Results: work function and density of states near the Fermi level for films with (111) faces

The table below lists the work function and density of states near the Fermi level of 6 films with (111) faces, which I calculated with PBEsol+SOC in GPAW. Before these calculations I had relaxed all crystal structures with PBE.

```
crystal      crystal structure                     film  work function (eV)  DOS within 0.2 eV of the Fermi level (states/eV per atom)
AlGaAu(111)                  –   7 Å, Al at the surface               4.243                                                       0.42
GaInAu(111)                  –   7 Å, In at the surface               3.917                                                       0.42
GaAuGe(111)                  –   7 Å, Ge at the surface               4.519                                                       0.48
Ga2Au(111)                   –   7 Å, Ga at the surface               4.198                                                       0.42
MgCd3(111)                   –  10 Å, Cd at the surface               4.026                                                       0.45
Mo(111)                    bcc                    7.3 Å               4.166                                                       1.00
```

I see no clear relation between density of states near the Fermi level and work function in this table.